**Calculated work function and density of states near the Fermi level for films with (100) faces that contain copper**

The workflow computed work function and density of states near the Fermi level for 6 films with (100) faces that contain copper. It used r2SCAN+SOC as the method and the unnamed code as the program. The results are collected in the following table. The calculations start from structures that had already been relaxed with PBEsol.

| crystal | crystal structure | film | work function (eV) | DOS within 0.2 eV of the Fermi level (states/eV per atom) |
|---|---|---|---|---|
| ZrTaCu(100) | I4mm | 4.3 Å | 3.859 | 1.2 |
| CuAg2Sn(100) | P2_1/m | 9.8 Å | 4.429 | 0.3 |
| ThCu2Ge2(100) | – | 8 Å, Cu at the surface | 4.114 | 0.5 |
| ZrHfCu(100) | I4mm | 9.5 Å | 3.620 | 0.9 |
| ThCuAgGe2(100) | – | 8 Å, Ag at the surface | 4.377 | 0.5 |
| TlCu2Se2(100) | I4/mmm | 5.7 Å | 5.319 | 0.5 |

Crystals with a higher density of states near the Fermi level mostly have a smaller work function. The tendency does not hold for every pair. For ZrTaCu(100), the density of states near the Fermi level is higher than for ZrHfCu(100) (1.2 states/eV per atom and 0.9 states/eV per atom), but the work function is larger (3.859 eV and 3.620 eV). Of all crystals in the table, TlCu2Se2(100) has the largest work function, with 5.319 eV. ZrHfCu(100) has the smallest, with 3.620 eV.